For this exercise we computed the band gaps of 17 crystals that contain oxygen with PBEsol, using SIESTA 5.4.2, and collected the results in the following table. The structures entering these calculations come from an earlier relaxation with rev-vdW-DF2. Keep in mind that the mean atomic mass needs no calculation at all: the formula alone determines it.

```
crystal             mean atomic mass (u)  band gap (eV)
ScTaPb2O6 (Pmm2)                    73.6          2.451
LaTaPb2O6 (Pmm2)                    83.0          1.751
MgGeO2 (P4mm)                       32.2          1.074
MgPbO2 (P4mm)                       65.9          1.822
CuSnO2 (P4mm)                       53.6          0.000
TaAlPb2O6 (P4/mmm)                  71.8          1.357
MgSnO2 (P4mm)                       43.8          1.409
ZnSnO2 (Pm)                         54.0          0.690
Sn6O (P-31c)                       104.0          0.000
MgSnO2 (Pm)                         43.8          1.109
MoO3 (Cmcm)                         36.0          0.000
Cu3Sn5O8 (P4mm)                     57.0          0.000
MoO3 (P2_1/m)                       36.0          1.630
TaRuPb2O6 (Pmm2)                    79.2          0.000
MoO3 (Pnma)                         36.0          1.628
CdSnO2 (Pm)                         65.8          0.453
TaPb2BiO6 (Pmm2)                    90.0          1.269
```

If we follow one element down its group of the periodic table, keeping the rest fixed, the band gap rises at each step: MgGeO2 1.074 eV, MgSnO2 (P4mm) 1.409 eV, MgPbO2 1.822 eV. The band gap and the mean atomic mass do not appear to be related in any clear way for these crystals. If we split the table into the 7 crystals that contain tin and the remaining ones, the mean band gap is 0.523 eV for the first group and 1.298 eV for the second.

As is usual for PBEsol, the calculated band gaps tend to be smaller than the measured ones.